Listed below are 16 crystals of space group P6_3/mmc with their volume per atom and maximum zone-centre phonon frequency without LO shift, calculated in GPAW at the PBE level.

```
crystal  volume per atom (Å³)  max. phonon at Γ, no LO shift (cm⁻¹)
CaReH9                    8.3                               2107.63
SrReH9                    9.2                               2083.77
NbC                      13.2                                668.00
InAgO2                   15.3                                608.11
NaLiS2                   19.9                                471.47
ScInS3                   23.5                                394.41
AlInTe3                  32.3                                295.11
Pd                       15.3                                212.20
Sn                       36.4                                180.34
NaLiTe2                  29.7                                176.75
RbF                      28.5                                165.92
KMnI3                    39.7                                160.39
NaAuTe                   27.8                                124.29
K3Bi                     46.0                                123.26
RbCl                     46.0                                120.34
AuCl                     30.4                                 81.79
```

Crystals with a larger volume per atom tend to have a lower maximum zone-centre phonon frequency without LO shift. AlInTe3 and NaAuTe depart from this tendency. The volume per atom of AlInTe3 is larger (32.3 Å³ against 27.8 Å³), but its maximum zone-centre phonon frequency without LO shift is higher (295.11 cm⁻¹ against 124.29 cm⁻¹). The comparison of KMnI3 with AuCl gives a further exception. Although the volume per atom of KMnI3 is larger (39.7 Å³ against 30.4 Å³), its maximum zone-centre phonon frequency without LO shift is higher than that of AuCl (160.39 cm⁻¹ against 81.79 cm⁻¹).

PBE tends to overestimate volumes slightly. The resulting densities are therefore slightly underestimated.